**Results for point defects in crystals that contain gallium: outward shift of the neighbours and maximum shift of a host atom**

The table lists the outward shift of the neighbours and maximum shift of a host atom of 11 point defects in crystals that contain gallium, which we calculate with LDA in VASP.

\begin{tabular}{lrrrr}
\hline
crystal & crystal structure & defect & mean outward shift of neighbours (Å) & max. shift of a host atom (Å) \\
\hline
Al2GaSbAs2 & P3m1 & Al-on-Sb antisite, cell of 24 atoms & -0.06 & 0.12 \\
Ga2InAs3 & Imm2 & Ga-on-In antisite, cell of 30 atoms & -0.13 & 0.14 \\
Al5GaSb3P3 & Cm & Ga-on-P antisite (next to 2 Al and 2 Ga), cell of 24 atoms & 0.01 & 0.15 \\
Ga6Sb5As & P3m1 & As-on-Ga antisite (site 1 of 6), cell of 36 atoms & 0.12 & 0.18 \\
Ga6Sb5P & Cm & Ga-on-Sb antisite (site 5 of 5), cell of 24 atoms & -0.17 & 0.20 \\
GaIn2AsP2 & P3m1 & P vacancy (next to 1 Ga and 3 In), cell of 23 atoms & -0.22 & 0.25 \\
AlGaPN & P3m1 & P vacancy (next to 1 Al and 3 Ga), −1\% biaxial strain in the (0001) plane, cell of 31 atoms & -0.11 & 0.49 \\
GaInSbAs & P3m1 & As vacancy, cell of 35 atoms & -0.43 & 0.64 \\
Al4GaCuO8 & F-43m & O vacancy (next to 3 Al and 1 Cu), cell of 27 atoms & -0.21 & 0.71 \\
Al5GaSb4As2 & C2 & Sb vacancy (next to 3 Al and 1 Ga), cell of 35 atoms & -0.24 & 0.74 \\
Ga3As2P & P3m1 & P vacancy (site 1 of 2), cell of 35 atoms & -0.30 & 0.77 \\
\hline
\end{tabular}

We see outward shift of the neighbours and maximum shift of a host atom move in opposite directions in most rows: a crystal with a larger outward shift of the neighbours usually has a smaller maximum shift of a host atom. The As-on-Ga antisite in Ga6Sb5As and the Al-on-Sb antisite in Al2GaSbAs2 go against this tendency: the As-on-Ga antisite in Ga6Sb5As has the larger outward shift of the neighbours (0.12 Å against -0.06 Å), yet its maximum shift of a host atom is larger, 0.18 Å against 0.12 Å. A second exception involves the P vacancy in AlGaPN and the Ga-on-Sb antisite in Ga6Sb5P: the P vacancy in AlGaPN has the larger outward shift of the neighbours (-0.11 Å against -0.17 Å), yet its maximum shift of a host atom is larger than that of the Ga-on-Sb antisite in Ga6Sb5P (0.49 Å against 0.20 Å). The maximum shift of a host atom ranges from 0.12 Å for the Al-on-Sb antisite in Al2GaSbAs2 to 0.77 Å for the P vacancy in Ga3As2P.